The table below lists the formation energy, maximum zone-centre phonon frequency without LO shift, shear modulus and volume per atom of 12 crystals that contain nickel. All values were calculated with MACE-MPA-0 in MACE.

<table>
<tr><th>crystal</th><th>structure</th><th>formation energy (eV/atom)</th><th>max. phonon at Γ, no LO shift (cm⁻¹)</th><th>shear modulus (GPa)</th><th>volume per atom (Å³)</th></tr>
<tr><td>Al3Ni2Rh</td><td>C2/m</td><td>-0.785</td><td>349.80</td><td>68</td><td>12.7</td></tr>
<tr><td>Ta2NiPtSi2</td><td>P2_1/m</td><td>-0.715</td><td>395.35</td><td>105</td><td>14.3</td></tr>
<tr><td>La2AlGa3Ni2</td><td>Amm2</td><td>-0.604</td><td>274.59</td><td>41</td><td>20.3</td></tr>
<tr><td>TiAl8CoNi4</td><td>P2/m</td><td>-0.532</td><td>380.50</td><td>73</td><td>13.9</td></tr>
<tr><td>Ni7PtSi8</td><td>Cm</td><td>-0.521</td><td>383.19</td><td>71</td><td>12.5</td></tr>
<tr><td>Zr3Co2Ni2Si5</td><td>Pmm2</td><td>-0.502</td><td>325.64</td><td>45</td><td>15.8</td></tr>
<tr><td>NiIrRuSi6</td><td>P3m1</td><td>-0.391</td><td>343.74</td><td>23</td><td>14.8</td></tr>
<tr><td>Fe2CoNi3Pt2</td><td>Pmmm</td><td>-0.155</td><td>236.90</td><td>100</td><td>12.6</td></tr>
<tr><td>Ni3Cu3Sn2</td><td>Pmm2</td><td>-0.090</td><td>215.85</td><td>47</td><td>13.6</td></tr>
<tr><td>Fe3Co2Ni7</td><td>Amm2</td><td>-0.069</td><td>259.45</td><td>98</td><td>11.2</td></tr>
<tr><td>Ni3Ag3Sn2</td><td>Amm2</td><td>0.047</td><td>185.78</td><td>27</td><td>16.2</td></tr>
<tr><td>Mn2NiAg</td><td>P4/mmm</td><td>0.106</td><td>217.57</td><td>47</td><td>14.6</td></tr>
</table>

The shear modulus and the volume per atom tend to move in opposite directions here: a higher shear modulus usually comes with a smaller volume per atom. The trend does not hold for Ta2NiPtSi2 and Ni7PtSi8. The shear modulus is 105 GPa for Ta2NiPtSi2 and 71 GPa for Ni7PtSi8, while the volume per atom is 14.3 Å³ and 12.5 Å³ respectively, so the volume per atom of Ta2NiPtSi2 is larger. La2AlGa3Ni2 has the largest volume per atom in the table (20.3 Å³), and Fe3Co2Ni7 the smallest (11.2 Å³).